**Results for crystals of four elements: mean nearest-neighbour distance and maximum zone-centre phonon frequency without LO shift**

The table lists mean nearest-neighbour distance and maximum zone-centre phonon frequency without LO shift for 6 crystals of four elements, calculated with PBEsol in VASP.

| crystal | structure | mean nearest-neighbour distance (Å) | max. phonon at Γ, no LO shift (cm⁻¹) |
|---|---|---|---|
| AlWCO | P3m1 | 1.9128 | 857.6 |
| NaSr2BrO6 | Fm-3m | 2.0285 | 713.6 |
| AlGaPN | Cm | 2.0531 | 574.7 |
| Rb2NbVO6 | Fm-3m | 2.0991 | 785.7 |
| AlIn2Sb2N | I-4m2 | 2.4503 | 352.9 |
| Al2GaSbAs2 | Imm2 | 2.4873 | 347.2 |

Of all entries, AlWCO has the highest maximum zone-centre phonon frequency without LO shift at 857.6 cm⁻¹, while Al2GaSbAs2 has the lowest at 347.2 cm⁻¹. As a rule, though not without exceptions, a crystal with a higher maximum zone-centre phonon frequency without LO shift has a smaller mean nearest-neighbour distance. Not every pair follows this. For Rb2NbVO6 the maximum zone-centre phonon frequency without LO shift is 785.7 cm⁻¹, for NaSr2BrO6 it is 713.6 cm⁻¹, yet the mean nearest-neighbour distance of Rb2NbVO6, at 2.0991 Å, is larger than the 2.0285 Å of NaSr2BrO6. Crystals that contain oxygen, 3 in all, show a mean maximum zone-centre phonon frequency without LO shift of 785.6 cm⁻¹. For the others the mean is 424.9 cm⁻¹.